Maximum atomic spin moment and distance to the site's neighbours for point defects in crystals that contain sulfur

The table below lists the maximum atomic spin moment and distance to the site's neighbours of 16 point defects in crystals that contain sulfur. All values were calculated with PBEsol in VASP.

```
crystal	crystal structure	defect	max. spin moment of an atom (μB)	mean distance to neighbours (Å)
MnCdS2	R3m	25% In	4.131	2.58
NiS	NiAs type	5.56% Cr	2.413	2.43
MoS2	–	12.5% Sb, sheet	0.132	2.78
GeSnS4	I-4	Bi-doped, cell of 30 atoms	0.125	2.60
MgZn4S5	R3m	6.67% P	0.272	2.42
CdZnS2	P3m1	Mn-doped, cell of 32 atoms	4.194	2.39
SnPS3	–	25% Tl, sheet	0.189	3.18
CdS	zinc blende	Fe-doped, cell of 32 atoms	3.249	2.31
AlAgS2	I-42d	As-doped, cell of 32 atoms	0.225	2.47
Sn3Se5S	–	Bi-doped, sheet, cell of 27 atoms	0.162	2.97
ZnS	wurtzite	5.56% Sb	0.233	2.69
In2S3	Cc	25% Mg	0.329	2.45
BaNiS2	P4/nmm	25% Fe	2.150	2.28
Mg3TeSeS	Imm2	As-doped, cell of 30 atoms	0.300	2.63
CuCSN	R3m	25% Co	1.516	1.84
Mg3SeS2	P3m1	P-doped, cell of 24 atoms	0.290	2.53
```

As a general tendency, the distance to the site's neighbours is smaller where the maximum atomic spin moment is larger. Here is one case that does not fit: the maximum atomic spin moment is 4.131 μB for MnCdS2 with 25% In and 0.272 μB for MgZn4S5 with 6.67% P, while the distance to the site's neighbours is 2.58 Å for MnCdS2 with 25% In and 2.42 Å for MgZn4S5 with 6.67% P, so MnCdS2 with 25% In has the larger distance to the site's neighbours of the two. We find the same kind of exception for As-doped Mg3TeSeS and As-doped AlAgS2. With 0.300 μB, As-doped Mg3TeSeS has the larger maximum atomic spin moment, while As-doped AlAgS2 has 0.225 μB. The distance to the site's neighbours of As-doped Mg3TeSeS, however, is larger: 2.63 Å against 2.47 Å for As-doped AlAgS2. On average, the maximum atomic spin moment is 3.858 μB for the 3 crystals that contain cadmium and 0.641 μB for the remaining ones. The maximum atomic spin moment runs from 0.125 μB for Bi-doped GeSnS4 up to 4.194 μB for Mn-doped CdZnS2.